## Calculated formation energy, volume per atom and density of crystals that contain iridium

The table below lists the formation energy, volume per atom and density of 10 crystals that contain iridium, as calculated with r2SCAN in the unnamed plane-wave code. While the other values are calculated, the mean atomic mass is simply obtained from the chemical formula.

| crystal | structure | formation energy (eV/atom) | volume per atom (Å³) | density (g/cm³) | mean atomic mass (u) |
|---|---|---|---|---|---|
| Ir2N | antifluorite | 1.542 | 12.641 | 17.45 | 132.8 |
| LaIr5 | P6/mmm | -0.307 | 17.794 | 17.11 | 183.3 |
| IrRu3 | Imm2 | -0.047 | 13.657 | 15.06 | 123.9 |
| IrRu3 | Cu3Au type | 0.024 | 13.698 | 15.01 | 123.9 |
| Cu5Ir | C2/m | 0.055 | 12.062 | 11.70 | 85.0 |
| LaCdIr | P-62m | -0.584 | 22.975 | 10.69 | 147.8 |
| Al12Ni2Rh6IrRu3 | Fmm2 | -0.994 | 13.006 | 8.27 | 64.8 |
| NbIrRu2O8 | Imm2 | -1.557 | 10.876 | 7.83 | 51.3 |
| Ni7IrSi6Ge2 | Pm | -0.445 | 12.578 | 7.57 | 57.3 |
| Co3Ir2Si10 | R-3m | -0.443 | 13.573 | 6.87 | 56.1 |

Across the table, crystals with a higher density mostly have a higher formation energy as well, although the link is not strict. The tendency does not hold for LaIr5 and Cu5Ir. Here the crystal with the higher density is LaIr5 (17.11 g/cm³ against 11.70 g/cm³), but the formation energy of LaIr5 (-0.307 eV/atom) is lower than that of Cu5Ir (0.055 eV/atom). For Ir2N and LaIr5, the density is almost equal, at 17.45 g/cm³ and 17.11 g/cm³, whereas the formation energy is clearly different, at 1.542 eV/atom and -0.307 eV/atom. Among all entries, Ir2N shows the highest formation energy and NbIrRu2O8 the lowest formation energy, with values of 1.542 eV/atom and -1.557 eV/atom respectively.